Quantum ESPRESSO calculations with LDA give the densities of states near the Fermi level of the 11 crystals that contain oxygen listed here. Geometries come from an earlier relaxation with PBE+D3(BJ). The mean atomic mass requires no calculation beyond the formula.

\begin{tabular}{lrrr}
\hline
crystal & structure & mean atomic mass (u) & DOS within 0.2 eV of the Fermi level (states/eV per atom) \\
\hline
WMoS2O2 & P-6m2 & 62.65 & 0.12 \\
Sr2CuI2O2 & I4/mmm & 74.94 & 0.16 \\
NbWO4 & Cm & 56.79 & 0.34 \\
NbMoO4 & Cm & 42.14 & 0.34 \\
TaNbS2O2 & Cm & 61.66 & 0.44 \\
PtIrO4 & P-3m1 & 75.22 & 0.44 \\
TiBrO & Pmmn & 47.92 & 0.52 \\
CrNiO4 & C2/m & 29.11 & 0.55 \\
TaNbO4 & Cm & 56.31 & 0.56 \\
V2CO2 & I-4m2 & 29.18 & 0.83 \\
VClO & Pmmn & 34.13 & 0.89 \\
\hline
\end{tabular}

Extremes of density of states near the Fermi level: VClO at 0.89 states/eV per atom and WMoS2O2 at 0.12 states/eV per atom. A higher mean atomic mass tends to go with a lower density of states near the Fermi level. TaNbS2O2 and NbMoO4 run against this trend. The mean atomic mass of TaNbS2O2 is higher (61.66 u against 42.14 u), but its density of states near the Fermi level is higher (0.44 states/eV per atom against 0.34 states/eV per atom). WMoS2O2 and TaNbS2O2 have nearly the same mean atomic mass (62.65 u and 61.66 u) but clearly different densities of states near the Fermi level (0.12 states/eV per atom and 0.44 states/eV per atom).